# Crystals that contain tin: minimum direct gap and effective electron mass

This brief covers 9 crystals that contain tin. For each, it gives minimum direct gap and effective electron mass. The values come from PBE calculations run in CP2K 2026.2. Before these calculations, each structure was relaxed with r2SCAN.

| crystal | structure | minimum direct gap (eV) | electron mass (mₑ) |
|---|---|---|---|
| Sn3N4 | I-43d | 0.42 | 0.1 |
| SnO2 | Pccn | 0.53 | 0.2 |
| KLaSn2O6 | P4/mmm | 1.81 | 0.2 |
| HfSiSn2O8 | Pmmm | 1.58 | 0.3 |
| Si2Ge3SnN8 | Pm | 2.48 | 0.3 |
| Hf4SiGeSn2O16 | P-4m2 | 3.49 | 0.5 |
| Si2GeSnO8 | P3 | 3.65 | 0.6 |
| ZrHf2SnO8 | I-42m | 4.05 | 0.9 |
| WSnO5 | I4mm | 2.22 | 1.4 |

The trend is positive. A larger minimum direct gap usually comes with a larger effective electron mass. Compare Hf4SiGeSn2O16 with WSnO5. The minimum direct gap of Hf4SiGeSn2O16 is larger, at 3.49 eV against 2.22 eV. The effective electron mass of Hf4SiGeSn2O16 is smaller, at 0.5 mₑ against 1.4 mₑ. This breaks the trend. A mean minimum direct gap of 3.21 eV holds for the 3 crystals that contain germanium. The remaining ones average 1.77 eV.

These are calculated crystals. Some have not been made and exist only on paper. The calculations do not show which can be.